Data brief: Debye temperature and Young's modulus of crystals of three elements

Below are Debye temperature and Young's modulus of 12 crystals of three elements. None of the values is measured. They were computed in Quantum ESPRESSO with PBEsol. The mean atomic mass is not a calculated result. It follows from the formula.

```
crystal,structure,elastic Debye temperature (K),mean atomic mass (u),Young's modulus (GPa)
Al4InN5,R-3m,908.74,29.28,427.87
TiRu4Si3,Im-3m,573.31,67.05,365.62
InBN2,P-4m2,650.71,38.41,292.60
CaZn3O4,R-3m,478.21,37.53,156.08
BaFe2P2,I4/mmm,412.82,62.19,155.10
SnSO,Imma,343.24,55.59,94.15
AlIn4P5,I-4m2,321.49,64.11,88.94
LiAlSn,half-Heusler,343.54,50.88,80.42
NaLiH2,P4/mmm,698.60,7.99,62.06
La3PbTe4,Pm-3m,184.06,141.79,59.10
HgCdSe2,Pmn2_1,159.77,117.74,39.73
KAsF6,R-3,131.29,28.50,6.80
```

The highest Debye temperature belongs to Al4InN5, at 908.74 K. The lowest belongs to KAsF6, at 131.29 K. The Young's modulus and the Debye temperature tend to rise together. Crystals with a higher Young's modulus mostly have a higher Debye temperature. Compare BaFe2P2 with NaLiH2. The Young's modulus of BaFe2P2 is higher, at 155.10 GPa against 62.06 GPa. The Debye temperature of BaFe2P2 is lower, at 412.82 K against 698.60 K. This breaks the trend.